Below are the maximum shift of a host atom, defect formation energy and outward shift of the neighbours for 10 point defects in crystals that contain yttrium. I obtained every value from PBEsol calculations run in VASP.

```
crystal	crystal structure	defect	max. shift of a host atom (Å)	defect formation energy (eV)	mean outward shift of neighbours (Å)
YIn2N3	P-3m1	N vacancy (next to 6 In), cell of 23 atoms	0.010	1.583	0.0
CsYO2	P6_3/mmc	O vacancy, cell of 31 atoms	0.079	6.579	0.1
YAuSn	P6_3mc	Au vacancy, cell of 35 atoms	0.115	1.696	-0.1
YPtSb	half-Heusler	Sb vacancy, cell of 23 atoms	0.122	3.732	0.1
NaYPd10	P6/mmm	Pd vacancy (8-fold site), cell of 35 atoms	0.176	1.334	-0.1
YScSi2O7	C2	O vacancy (site 2 of 4), cell of 32 atoms	0.208	6.080	-0.2
YAl3	P6_3/mmc	Al-on-Y antisite, cell of 24 atoms	0.240	3.193	-0.1
YTlS2	R-3m	S vacancy, cell of 27 atoms	0.315	3.768	0.1
YAlO3	R32	Y-on-Al antisite, cell of 40 atoms	0.332	-1.572	0.2
YV2InO8	I-4	V vacancy (site 2 of 2), cell of 23 atoms	0.456	15.669	0.3
```

I see no clear relation between outward shift of the neighbours and defect formation energy in this table. I split the table: the mean defect formation energy is 6.689 eV for the 4 crystals that contain oxygen and 2.551 eV for the remaining ones. The defect formation energy ranges from −1.572 eV for the Y-on-Al antisite in YAlO3 to 15.669 eV for the V vacancy in YV2InO8.

I treat the defects as neutral, with energies for atoms exchanged with the pure elements.